The following table collects calculated minimum optical phonon frequency and transverse speed of sound for 8 crystals that contain palladium. We obtain them with MACE-MPA-0 in MACE 0.3.16.

| crystal | structure | min. optical phonon at Γ (cm⁻¹) | transverse speed of sound (km/s) |
|---|---|---|---|
| Ti4CuPd | P4/mmm | 57.9 | 1.9 |
| Eu3In4Pd4 | I-43m | 32.1 | 1.3 |
| PdPt3Si4 | I4mm | 69.0 | 2.4 |
| PdPtSiGe | Pm | 49.9 | 2.2 |
| NiAu2PdSn4 | P-3m1 | 50.5 | 1.7 |
| Fe2Pd | C2/c | 93.5 | 2.1 |
| CoNiPd | P-6m2 | 69.7 | 2.7 |
| Mg4CdPdAs4 | Pm | 36.6 | 1.7 |

The lowest minimum optical phonon frequency belongs to Eu3In4Pd4 (32.1 cm⁻¹), the highest minimum optical phonon frequency to Fe2Pd (93.5 cm⁻¹). In most cases, a crystal with a higher minimum optical phonon frequency also shows a higher transverse speed of sound. Ti4CuPd runs against this tendency: its minimum optical phonon frequency is higher than that of PdPtSiGe (57.9 cm⁻¹ against 49.9 cm⁻¹), yet its transverse speed of sound is lower (1.9 km/s against 2.2 km/s).